We now look at 9 crystals of two elements. Their isotopically pure lattice thermal conductivity at 300 K and maximum zone-centre phonon frequency without LO shift, as given below, come from r2SCAN calculations carried out in VASP 6.6.1.

| crystal | structure | lattice thermal conductivity at 300 K, single isotopes (W/(m K)) | max. phonon at Γ, no LO shift (cm⁻¹) |
|---|---|---|---|
| Si9C | I-4 | 91.2 | 688 |
| MgSe | rock salt | 12.4 | 184 |
| NaBr | rock salt | 3.3 | 125 |
| MgTe | NiAs type | 2.7 | 309 |
| Si2Sn | I4_1/amd | 54.2 | 437 |
| P3N5 | Imm2 | 89.1 | 1202 |
| Si7Sn | R3 | 15.4 | 472 |
| Si7Ge | Pmm2 | 72.1 | 511 |
| Si9Ge | I-4 | 61.4 | 511 |

The highest isotopically pure lattice thermal conductivity at 300 K in the table belongs to Si9C (91.2 W/(m K)). The lowest isotopically pure lattice thermal conductivity at 300 K belongs to MgTe (2.7 W/(m K)). There is a general tendency for the isotopically pure lattice thermal conductivity at 300 K to be higher in crystals whose maximum zone-centre phonon frequency without LO shift is higher.

An exception appears with MgTe and MgSe. The isotopically pure lattice thermal conductivity at 300 K of MgTe is lower (2.7 W/(m K), against 12.4 W/(m K) for MgSe), even though MgTe has the higher maximum zone-centre phonon frequency without LO shift (309 cm⁻¹, against 184 cm⁻¹). If we separate out the 5 crystals that contain silicon, their isotopically pure lattice thermal conductivity at 300 K averages 58.9 W/(m K). For the rest, the average is 26.9 W/(m K).